Computed mean nearest-neighbour distance and surface energy for films with (11-20) faces that contain silver

We calculate mean nearest-neighbour distance and surface energy for 8 films with (11-20) faces that contain silver with EAM, running LAMMPS 22 Jul 2025, and list the results below.

```
crystal         crystal structure   film  mean nearest-neighbour distance (Å)  surface energy (J/m²)
CoCu2Ag(11-20)              P-6m2  6.5 Å                               2.5106                  1.438
CoAg(11-20)                  R-3m  9.3 Å                               2.5822                  1.304
Al6Ag(11-20)                  R-3  3.8 Å                               2.7014                  1.268
Ag3Pd(11-20)                P-6m2  7.0 Å                               2.7402                  1.207
CuAg(11-20)                  P3m1  5.5 Å                               2.5621                  1.113
AgAu2(11-20)                P-3m1  5.8 Å                               2.7372                  1.102
Ag(11-20)                    R-3m  5.7 Å                               2.7931                  1.073
Al5Ag2(11-20)                R-3m  7.2 Å                               2.7829                  1.066
```

The surface energy is highest for CoCu2Ag(11-20) (1.438 J/m²) and lowest for Al5Ag2(11-20) (1.066 J/m²). The surface energy and the mean nearest-neighbour distance tend to move in opposite directions: a higher surface energy usually comes with a smaller mean nearest-neighbour distance. Compare Al6Ag(11-20) with CuAg(11-20): the surface energy of Al6Ag(11-20) is higher (1.268 J/m² against 1.113 J/m²), and still its mean nearest-neighbour distance is larger, at 2.7014 Å against 2.5621 Å.